Calculated minimum direct gap and ionisation energy for films that contain silicon

This table covers 6 films that contain silicon. It shows minimum direct gap and ionisation energy. Each value is a PBE+D3 result from SIESTA 5.4.2. All structures come from an earlier relaxation with PBE.

| crystal | crystal structure | film | minimum direct gap (eV) | ionisation energy (eV) |
|---|---|---|---|---|
| SiO2(110) | C222_1 | 4.4 Å | 5.6 | 8.345 |
| SiGeO4(110) | C222_1 | 15.2 Å | 3.9 | 8.124 |
| Mg2SiSnN4(100) | I-4 | 4.7 Å | 0.9 | 4.260 |
| In2Si2O7(110) | C2/m | 5.2 Å | 1.9 | 7.076 |
| Si2SeO3(001) | – | 7 Å, Se at the surface | 2.5 | 6.266 |
| Si3N4(0001) | P6_3/m | 7.3 Å | 1.8 | 5.671 |

- Ionisation energy and minimum direct gap tend to move together. Where the ionisation energy is higher, the minimum direct gap is mostly larger.
- Not every crystal fits. In2Si2O7(110) has a higher ionisation energy than Si2SeO3(001) (7.076 eV against 6.266 eV), but a smaller minimum direct gap (1.9 eV against 2.5 eV).
- Minimum direct gap spans from 0.9 eV for Mg2SiSnN4(100) to 5.6 eV for SiO2(110). So SiO2(110) has the largest minimum direct gap and Mg2SiSnN4(100) the smallest minimum direct gap.